Below are 12 films that contain tellurium. For each, the table gives band gap, ionisation energy and electron affinity, calculated with LDA in CP2K 2026.2. Before these calculations, the crystal structures had been relaxed with another method, PBE.

| crystal | crystal structure | film | band gap (eV) | ionisation energy (eV) | electron affinity (eV) |
|---|---|---|---|---|---|
| Zn2Hg2TeSe2S(11-20) | R3m | 8.6 Å | 1.011 | 5.63 | 4.6 |
| ZrGeTe4(110) | Cmc2_1 | 7.7 Å | 0.391 | 4.96 | 4.6 |
| ZnHg4Te5(100) | I-4m2 | 9.3 Å | 0.744 | 5.17 | 4.4 |
| Cd5Te3Se2(010) | Cm | 9.1 Å | 1.276 | 5.62 | 4.3 |
| Cd3TeSe2(11-20) | P3m1 | 6.7 Å | 1.356 | 5.68 | 4.3 |
| CdSnTe3(11-20) | R3m | 8.7 Å | 0.683 | 5.00 | 4.3 |
| Al4TeSeC2(11-20) | – | 7 Å, Se at the surface | 0.868 | 5.00 | 4.1 |
| In2Te2S(010) | Cm | 4.3 Å | 1.467 | 5.49 | 4.0 |
| Zn5Te2Se2S(11-20) | R3m | 8.3 Å | 1.656 | 5.61 | 3.9 |
| Cd3TeSeS(010) | Cm | 4.4 Å | 2.004 | 5.91 | 3.9 |
| MgTe(10-10) | wurtzite | 8.0 Å | 2.321 | 6.18 | 3.9 |
| Na2Bi2TeS3(010) | Cm | 4.2 Å | 1.891 | 5.07 | 3.2 |

At the top of the range is MgTe(10-10), with the largest band gap: 2.321 eV. At the bottom is ZrGeTe4(110), with 0.391 eV. Band gap and electron affinity tend to move in opposite directions. Where the band gap is larger, the electron affinity is mostly smaller.

Zn2Hg2TeSe2S(11-20) goes against this. Its band gap is larger than that of CdSnTe3(11-20), 1.011 eV against 0.683 eV. Yet its electron affinity is larger: 4.6 eV against 4.3 eV. The 5 crystals that contain sulfur have a mean band gap of 1.606 eV. The others average 1.091 eV.